**Computed maximum atomic spin moment and change in volume per atom across point defects in crystals that contain lead**

For 11 point defects in crystals that contain lead, the table gives the maximum atomic spin moment and change in volume per atom. These are calculated values, obtained with r2SCAN in VASP 6.6.1.

| crystal | crystal structure | defect | max. spin moment of an atom (μB) | change in volume (%) |
|---|---|---|---|---|
| Rb2PbCl6 | Fm-3m | Bi-doped, cell of 36 atoms | 0.132 | 0.452 |
| ScTaPb2O6 | Pmm2 | 16.7% Cl | 0.163 | 24.220 |
| VPbO3 | P4mm | 16.7% N | 0.943 | -3.032 |
| PbF2 | fluorite | Sb-doped, cell of 24 atoms | 0.348 | 2.455 |
| BaHf2PbO6 | Pmm2 | 4.17% N | 0.512 | 0.648 |
| PbS | rock salt | Mn-doped, cell of 32 atoms | 4.457 | -1.616 |
| PbTiO3 | P4mm | Rh-doped, cell of 40 atoms | 0.754 | -0.015 |
| PbClF | P4/nmm | S-doped, cell of 24 atoms | 0.521 | 0.377 |
| Pb2SO5 | C2/m | 12.5% In | 0.440 | -0.863 |
| Ba2ZrPbO6 | I4/m | 8.33% N | 0.592 | 1.188 |
| PbTe | rock salt | Ta-doped, cell of 32 atoms | 1.686 | -1.962 |

Of all entries, ScTaPb2O6 with 16.7% Cl has the largest change in volume per atom (24.220 %) and VPbO3 with 16.7% N has the smallest change in volume per atom (-3.032 %). There is a general tendency for a larger maximum atomic spin moment to go with a smaller change in volume per atom. Do not expect it to hold for every pair.

A case that breaks the pattern is Ba2ZrPbO6 with 8.33% N. Its maximum atomic spin moment of 0.592 μB is larger than the 0.440 μB of Pb2SO5 with 12.5% In, and yet its change in volume per atom, at 1.188 %, is larger than the -0.863 % of Pb2SO5 with 12.5% In. Sb-doped PbF2 is another exception. Its maximum atomic spin moment is larger than that of Bi-doped Rb2PbCl6 (0.348 μB against 0.132 μB), yet its change in volume per atom, at 2.455 %, is larger than the 0.452 % of Bi-doped Rb2PbCl6.